# Crystals of three elements and their band gaps

The table below lists the band gaps of 10 crystals of three elements, as calculated with PBE+D3 in CP2K. The atomic positions and cell shapes had been optimized beforehand with PBE. The mean atomic mass given in the table is derived from the composition rather than from the calculations.

```json
[
  {"crystal": "Si2CN4", "structure": "Aea2", "mean atomic mass (u)": 18, "band gap (eV)": 4.4},
  {"crystal": "Mg5SeS4", "structure": "R3m", "mean atomic mass (u)": 33, "band gap (eV)": 2.5},
  {"crystal": "SiCO4", "structure": "Cc", "mean atomic mass (u)": 17, "band gap (eV)": 6.4},
  {"crystal": "ZnCdTe2", "structure": "P-4m2", "mean atomic mass (u)": 108, "band gap (eV)": 0.7},
  {"crystal": "CuInS2", "structure": "I-42d", "mean atomic mass (u)": 61, "band gap (eV)": 0.0},
  {"crystal": "Mg5ZnO6", "structure": "C2/m", "mean atomic mass (u)": 24, "band gap (eV)": 3.3},
  {"crystal": "Li3AuBr4", "structure": "I4/mmm", "mean atomic mass (u)": 67, "band gap (eV)": 0.0},
  {"crystal": "GaInO3", "structure": "Cm", "mean atomic mass (u)": 47, "band gap (eV)": 1.1},
  {"crystal": "K4I3Cl", "structure": "Pm-3m", "mean atomic mass (u)": 72, "band gap (eV)": 4.0},
  {"crystal": "ZnSnO3", "structure": "R32", "mean atomic mass (u)": 46, "band gap (eV)": 1.0}
]
```

As a rule, those crystals whose mean atomic mass is higher have a band gap that is smaller. Not every pair follows the trend. K4I3Cl, whose mean atomic mass is higher than that of ZnSnO3 (72 u versus 46 u), has a band gap of 4.0 eV, which is larger than the 1.0 eV found for ZnSnO3.